### A survey of ionisation energy, electron affinity and net spin moment per atom in films with (010) faces

The following table gathers calculated values of the ionisation energy, electron affinity and net spin moment per atom for 8 films with (010) faces. All of them come from PBEsol calculations carried out in the unnamed plane-wave code.

<table>
<tr><th>crystal</th><th>crystal structure</th><th>film</th><th>ionisation energy (eV)</th><th>electron affinity (eV)</th><th>net moment per atom (μB)</th></tr>
<tr><td>Ba3IrO6(010)</td><td>C2/m</td><td>6.0 Å</td><td>3.27</td><td>3.066</td><td>0.3</td></tr>
<tr><td>Na2CeYSe4(010)</td><td>C2/m</td><td>4.2 Å</td><td>3.31</td><td>3.153</td><td>0.1</td></tr>
<tr><td>CsCrCl3(010)</td><td>C2/m</td><td>7.1 Å</td><td>3.65</td><td>3.372</td><td>0.8</td></tr>
<tr><td>Na2MnCl4(010)</td><td>Pbam</td><td>11.8 Å</td><td>5.35</td><td>3.474</td><td>0.7</td></tr>
<tr><td>MgVO3(010)</td><td>Cmcm</td><td>15.2 Å</td><td>4.45</td><td>3.802</td><td>0.2</td></tr>
<tr><td>RbCuBr3(010)</td><td>Pbcn</td><td>6.1 Å</td><td>4.91</td><td>4.838</td><td>0.2</td></tr>
<tr><td>NiWO4(010)</td><td>P2/c</td><td>11.2 Å</td><td>7.15</td><td>6.823</td><td>0.3</td></tr>
<tr><td>Nb2Cu3O8(010)</td><td>P-1</td><td>4.8 Å</td><td>7.75</td><td>7.426</td><td>0.2</td></tr>
</table>

The net spin moment per atom does not follow the electron affinity in any recognisable way across this set. In this set, no crystal exceeds CsCrCl3(010) in net spin moment per atom (0.8 μB), and none falls below Na2CeYSe4(010) (0.1 μB).